**Films that contain cobalt: density of states near the Fermi level and work function**

Listed below are 9 films that contain cobalt with their density of states near the Fermi level and work function, all calculated in the unnamed code with LDA.

```
crystal           crystal structure                   film  DOS within 0.2 eV of the Fermi level (states/eV per atom)  work function (eV)
Co2MoB4(001)                   Immm                 18.5 Å                                                       0.35               5.386
CoPt(11-20)                    R-3m                  6.6 Å                                                       1.33               5.161
Fe3CoNiPt(11-20)               P3m1                  4.0 Å                                                       0.99               5.078
Al2CoNi(110)                 P4/mmm                 11.9 Å                                                       0.57               5.015
CoRe3(10-10)               P6_3/mmc                  9.2 Å                                                       0.89               4.998
FeCo2Pt(010)                   C2/m                  6.4 Å                                                       1.23               4.908
CoGe(100)                      C2/m                 11.3 Å                                                       0.70               4.795
CoRe2W(10-10)                     –  9 Å, W at the surface                                                       1.11               4.794
LaCo2Ge(11-20)                 R-3m                  4.0 Å                                                       0.96               3.639
```

The highest density of states near the Fermi level is found for CoPt(11-20) and the lowest for Co2MoB4(001), with 1.33 states/eV per atom and 0.35 states/eV per atom. Across these crystals, the density of states near the Fermi level gives no clear guide to the work function. Crystals that contain platinum, 3 in number, average 1.18 states/eV per atom in density of states near the Fermi level. The remaining ones average 0.76 states/eV per atom.